Using VASP with LDA, the Poisson's ratio, shear modulus and mean nearest-neighbour distance were calculated for 6 crystals of space group F-43m that contain oxygen, and the results are collected below.

\begin{tabular}{lrrr}
\hline
crystal & Poisson's ratio & shear modulus (GPa) & mean nearest-neighbour distance (Å) \\
\hline
Zn4SeO7 & 0.403 & 30.5 & 1.85 \\
Zn4TeO7 & 0.397 & 34.2 & 1.90 \\
Zn4SO7 & 0.394 & 35.0 & 1.76 \\
Zn4WO7 & 0.401 & 36.5 & 1.91 \\
BaSrZrSnO6 & 0.261 & 98.5 & 2.21 \\
BaSrZrTiO6 & 0.259 & 106.7 & 2.14 \\
\hline
\end{tabular}

Among the crystals listed, BaSrZrTiO6 has the highest shear modulus (106.7 GPa) and Zn4SeO7 the lowest (30.5 GPa). In general, the shear modulus is lower where the Poisson's ratio is higher, although the trend is not strict. The tendency does not hold for Zn4WO7 compared with Zn4TeO7. Although the Poisson's ratio of Zn4WO7 is higher, 0.401 as opposed to 0.397, its shear modulus of 36.5 GPa is higher than the 34.2 GPa of Zn4TeO7. The group series Zn4SO7 35.0 GPa, Zn4SeO7 30.5 GPa, Zn4TeO7 34.2 GPa gives no uniform trend in shear modulus.